We start from a table of 10 crystals that contain germanium. The columns give the volume per atom, density and formation energy, which were obtained from PBEsol calculations run in CP2K. The mean atomic mass listed here follows from the formula and does not depend on the calculations.

```
crystal           structure  volume per atom (Å³)  density (g/cm³)  formation energy (eV/atom)  mean atomic mass (u)
Li6WGeS8              P-42m                  26.6            2.162                      -0.874                 34.66
Lu3GeN3O2              Fmm2                  11.8           10.495                      -1.916                 74.62
ZrHf2GeO8             I-42m                  10.8            8.332                      -3.164                 54.07
GeSnO4                   C2                  18.8            3.763                      -1.309                 42.56
SiGe3                    Cm                  22.8            4.479                       0.011                 61.49
SiGe9                 I-4m2                  23.4            4.837                       0.013                 68.18
TiGeO3     cubic perovskite                  11.4            4.912                      -2.108                 33.70
Si3GeN4O2                P1                  12.5            3.246                      -1.421                 24.49
Ge5Se4O              I4/mmm                  20.7            5.580                      -0.293                 69.50
Ge3SnO8                  P2                  10.2            6.283                      -1.559                 38.72
```

The volume per atom ranges from 10.2 Å³ for Ge3SnO8 up to 26.6 Å³ for Li6WGeS8. Now compare volume per atom with formation energy. On the whole, the crystals with a larger volume per atom are also the ones whose formation energy is higher. Compare Li6WGeS8 and SiGe3. Li6WGeS8 has the larger volume per atom, 26.6 Å³ against 22.8 Å³. But its formation energy, -0.874 eV/atom, is lower than the 0.011 eV/atom of SiGe3. Likewise, compare TiGeO3 with Ge3SnO8. Although TiGeO3 has the larger volume per atom of the two (11.4 Å³ against 10.2 Å³), its formation energy is lower (-2.108 eV/atom against -1.559 eV/atom). If we pick out the 7 crystals that contain oxygen, their mean volume per atom is 13.7 Å³, compared with 24.3 Å³ for the remaining ones.